# Crystals of three elements: minimum direct gap and extinction coefficient at 589 nm

Collected here are 6 crystals of three elements together with their minimum direct gap and extinction coefficient at 589 nm, as calculated in VASP with r2SCAN. The crystal structures had been relaxed beforehand with a different method, r2SCAN+rVV10. The mean atomic mass in the table is not a result of the calculations but follows directly from the formula.

```
crystal   structure  minimum direct gap (eV)  mean atomic mass (u)  extinction coefficient at 589 nm
Al2PN          Amm2                      0.7                  24.7                             0.324
Lu2Ge2O5      P-3m1                      1.0                  63.9                             0.363
Sc2Ge2O5      P-3m1                      1.1                  35.0                             0.363
Ga2PN          Amm2                      0.2                  46.1                             0.438
B2PN           Amm2                      1.2                  16.7                             0.475
In2Ge2O5      P-3m1                      0.6                  50.5                             0.616
```

Of the crystals in the table, In2Ge2O5 has the highest extinction coefficient at 589 nm, at 0.616, while Al2PN has the lowest, at 0.324. Sorting the crystals by extinction coefficient at 589 nm leaves their mean atomic mass without any recognisable pattern. The extinction coefficient at 589 nm follows no steady trend along B2PN 0.475, Al2PN 0.324, Ga2PN 0.438, although only one element changes, down its group.